Calculated change in volume per atom and distance to the site's neighbours of 11 point defects in crystals that contain scandium are given below. Method: PET-OMat-S. Program: UPET.

```
crystal     crystal structure                                              defect  change in volume (%)  mean distance to neighbours (Å)
Sc5Ge3               P6_3/mcm                          Al-doped, cell of 32 atoms                  0.73                           3.0135
ScBiSO2                 P-6m2                           P-doped, cell of 30 atoms                  0.31                           2.9575
ScAl3              Cu3Au type                                            6.25% Ti                 −0.62                           2.8615
ScAgGe                  P-62m                          Ga-doped, cell of 27 atoms                  0.10                           2.8071
ScRu                CsCl type                          Mn-doped, cell of 32 atoms                 −1.41                           2.6676
ScGa2InSe6              P-3m1                          Cl-doped, cell of 30 atoms                  0.01                           2.6085
YbScSi2                  Amm2  12.5% Ga, +0.75% biaxial strain in the (100) plane                  0.78                           2.5245
ScCu2N2Cl               P-6m2                          Sr-doped, cell of 24 atoms                  4.22                           2.4722
ScN                 rock salt                           O-doped, cell of 32 atoms                 −0.17                           2.2937
ScInN2                   R-3m    25% Zr, +1.2% biaxial strain in the (0001) plane                  1.23                           2.2634
Sc5AlN6                  C2/m                          Mn-doped, cell of 36 atoms                 −1.60                           2.1366
```

The change in volume per atom of Sr-doped ScCu2N2Cl, 4.22 %, is the largest in the table. That of Mn-doped Sc5AlN6, −1.60 %, is the smallest. The data show no clear dependence of change in volume per atom on distance to the site's neighbours.